### Computed minimum optical phonon frequency and density of selected crystals of space group Fmm2

The following 12 crystals of space group Fmm2 were calculated with PBEsol, using the unnamed plane-wave code. For each crystal the table shows the minimum optical phonon frequency and density.

\begin{tabular}{lrr}
\hline
crystal & min. optical phonon at Γ (cm⁻¹) & density (g/cm³) \\
\hline
Cs2Pt3Se2S2 & 45.8 & 7.206 \\
Zr3MoSi2 & 130.6 & 6.768 \\
Si2Se3S & -177.2 & 4.594 \\
Pb2Se3S & -51.1 & 7.452 \\
Sn2Se3S & -69.7 & 5.842 \\
ZrTa2MoSi2 & 112.8 & 10.415 \\
Ga2Ag2TeSe3 & 32.8 & 5.837 \\
Cs2PtI3F3 & -31.7 & 5.098 \\
Ge2Se3S & -82.7 & 5.464 \\
Cs2PtBr3F3 & -35.6 & 4.923 \\
CrW3C2N2 & 161.9 & 14.075 \\
AlCu2Sn3 & 70.8 & 7.497 \\
\hline
\end{tabular}

Crystals with a higher density mostly have a higher minimum optical phonon frequency as well, though this is a tendency and not a strict rule. Compare Pb2Se3S with Ga2Ag2TeSe3. Although Pb2Se3S has the higher density (7.452 g/cm³ versus 5.837 g/cm³), its minimum optical phonon frequency of -51.1 cm⁻¹ is lower than the 32.8 cm⁻¹ of Ga2Ag2TeSe3. Sn2Se3S is a further exception. Its density is higher than that of Cs2PtI3F3 (5.842 g/cm³ against 5.098 g/cm³), yet its minimum optical phonon frequency is lower than that of Cs2PtI3F3 (-69.7 cm⁻¹ against -31.7 cm⁻¹). For Si2Se3S -177.2 cm⁻¹, Ge2Se3S -82.7 cm⁻¹, Sn2Se3S -69.7 cm⁻¹, Pb2Se3S -51.1 cm⁻¹, where one element moves down its group and the rest is unchanged, the minimum optical phonon frequency increases with each step. The phonon table uses negative numbers to denote imaginary frequencies. Where one occurs, the conclusion is that the structure is not stable in the form given.